Computed density, formation energy and mean nearest-neighbour distance for a set of crystals that contain tantalum

The table below lists the density, formation energy and mean nearest-neighbour distance of 12 crystals that contain tantalum. All values were calculated with r2SCAN in GPAW.

```
crystal               density (g/cm³)  formation energy (eV/atom)  mean nearest-neighbour distance (Å)
Zr3Ta2Si3 (P6_3/mcm)              8.4                      -0.827                                 2.71
Ta3VC4 (Pmmm)                    12.5                      -0.666                                 2.18
Ba2TaFeO6 (P4/mmm)                7.4                      -2.858                                 2.15
TaAlSe4 (I4_1md)                  6.2                      -0.725                                 2.50
TaVO4 (I4_1md)                    7.4                      -2.923                                 1.97
Ti3TaW4 (Cmmm)                   13.4                       0.016                                 2.73
Ta3Al3C5 (P6_3/mmc)               9.3                      -0.410                                 2.08
ZrTaPb2O6 (P4/mmm)                9.4                      -2.440                                 2.19
TaAs (P-62m)                     10.6                      -0.034                                 2.52
TaRuC2 (P-6)                     11.3                       0.347                                 2.09
Ta2NiO6 (Cmmm)                    8.4                      -2.639                                 1.95
ScTaO4 (I4_1md)                   6.8                      -3.454                                 1.98
```

It can be seen that density and formation energy mostly rise together: the crystals with a higher density usually have a higher formation energy. An exception to this tendency is formed by Ta2NiO6 and TaAlSe4. The density of Ta2NiO6 is higher (8.4 g/cm³ against 6.2 g/cm³), yet its formation energy (-2.639 eV/atom) is lower than that of TaAlSe4 (-0.725 eV/atom). The density of Ta3Al3C5 (9.3 g/cm³) is close to that of ZrTaPb2O6 (9.4 g/cm³). Their formation energy, however, differs clearly, with -0.410 eV/atom for Ta3Al3C5 against -2.440 eV/atom for ZrTaPb2O6.